For 15 crystals of three elements, the band gap and effective electron mass were calculated with SCAN using GPAW and are given below. The crystal structures were relaxed beforehand with r2SCAN.

```
crystal,band gap (eV),electron mass (mₑ)
CsSnI3 (cubic perovskite),0.4,0.09
CsGeI3 (cubic perovskite),0.5,0.09
B3Sb2As (Imm2),0.9,0.30
WSnO5 (Pmc2_1),1.0,0.44
CsPbI3 (cubic perovskite),1.6,0.17
CdZnS2 (P-4m2),1.8,0.17
KTaO3 (cubic perovskite),2.6,0.42
PbZrO3 (cubic perovskite),2.7,0.28
KNbO3 (R3m),2.8,0.82
Hf2SnO6 (P-3m1),3.2,0.61
Hf3SiO8 (Immm),3.3,0.87
SiGeO4 (P1),5.1,0.58
Na3InF6 (Fm-3m),5.6,0.58
Si2N2O (Cmc2_1),5.6,0.46
Si3CO8 (P3m1),5.8,0.59
```

A mean effective electron mass of 0.12 mₑ is found for the 3 crystals that contain iodine, against 0.51 mₑ for all others. A larger effective electron mass mostly goes with a larger band gap. The trend does not hold for KNbO3 and Si2N2O. Although the effective electron mass of KNbO3 is larger (0.82 mₑ versus 0.46 mₑ), its band gap, 2.8 eV, is smaller than that of Si2N2O, 5.6 eV.